Table of ionisation energy, electron affinity and minimum direct gap for films that contain lead

This table holds 9 films that contain lead. Its columns give the ionisation energy, electron affinity and minimum direct gap. All values came from HSE03 calculations in VASP. Before these calculations, the structures were relaxed with PBE.

| crystal | crystal structure | film | ionisation energy (eV) | electron affinity (eV) | minimum direct gap (eV) |
|---|---|---|---|---|---|
| Pb2SeS(11-20) | R-3m | 4.3 Å | 5.21 | 3.07 | 2.3 |
| Pb5TeS4(11-20) | R-3m | 4.3 Å | 5.14 | 3.06 | 2.1 |
| SnPbSeS(11-20) | R3m | 4.3 Å | 5.03 | 3.24 | 1.9 |
| SnPbSe2(11-20) | R-3m | 4.3 Å | 5.00 | 3.33 | 1.8 |
| GePbSe2(110) | P4/mmm | 6.0 Å | 4.71 | 3.32 | 1.4 |
| Pb3TeSe2(100) | Immm | 12.8 Å | 4.84 | 3.47 | 1.4 |
| SnPb2TeS2(11-20) | P3m1 | 6.5 Å | 4.57 | 3.81 | 0.9 |
| Pb3Te2S(10-10) | P-3m1 | 3.9 Å | 4.39 | 4.10 | 0.6 |
| Mg4SnPb(110) | – | 10 Å, Sn at the surface | 3.70 | 3.45 | 0.3 |

Minimum direct gap and ionisation energy tended to rise together. A larger minimum direct gap usually came with a higher ionisation energy. The minimum direct gap ranged from 0.3 eV for Mg4SnPb(110) to 2.3 eV for Pb2SeS(11-20). The mean minimum direct gap was 1.8 eV for the 5 crystals that contain selenium. It was 1.0 eV for all other crystals.